The maximum shift of a host atom and defect formation energy of hydrogen interstitials, calculated

For 11 hydrogen interstitials, the table shows maximum shift of a host atom and defect formation energy. These are results of SevenNet-0+D3(BJ) calculations run in SevenNet 0.13.0.

| crystal | crystal structure | defect | max. shift of a host atom (Å) | defect formation energy (eV) |
|---|---|---|---|---|
| LiF | I4/mmm | H interstitial, +0.5% biaxial strain in the (001) plane, cell of 33 atoms | 0.1 | 2.84 |
| TiBrN | Pmmn | H interstitial, cell of 25 atoms | 0.2 | -0.11 |
| SnS2 | CdI2 type | H interstitial, cell of 28 atoms | 0.2 | -0.06 |
| NaLiNb2O6 | R3 | H interstitial, cell of 41 atoms | 0.3 | -0.29 |
| GeO2 | P3_221 | H interstitial, cell of 28 atoms | 0.3 | 0.37 |
| PtSeS | P3m1 | H interstitial, cell of 25 atoms | 0.4 | 0.07 |
| SnSeS | P6_3mc | H interstitial, cell of 25 atoms | 0.5 | 0.14 |
| GaAlP2 | P-4m2 | H interstitial, cell of 33 atoms | 0.5 | 0.57 |
| Cs2SnCl6 | Fm-3m | H interstitial, cell of 37 atoms | 0.5 | 0.19 |
| Se | P3_121 | H interstitial, cell of 28 atoms | 0.6 | 0.35 |
| GaIn2N3 | P3m1 | H interstitial, cell of 37 atoms | 0.6 | 0.22 |

The defect formation energy ranges from -0.29 eV for the H interstitial in NaLiNb2O6 to 2.84 eV for the H interstitial in LiF. The maximum shift of a host atom and the defect formation energy appear unrelated across this table. Each defect is neutral, and its energy assumes that atoms come from or go to the pure elements.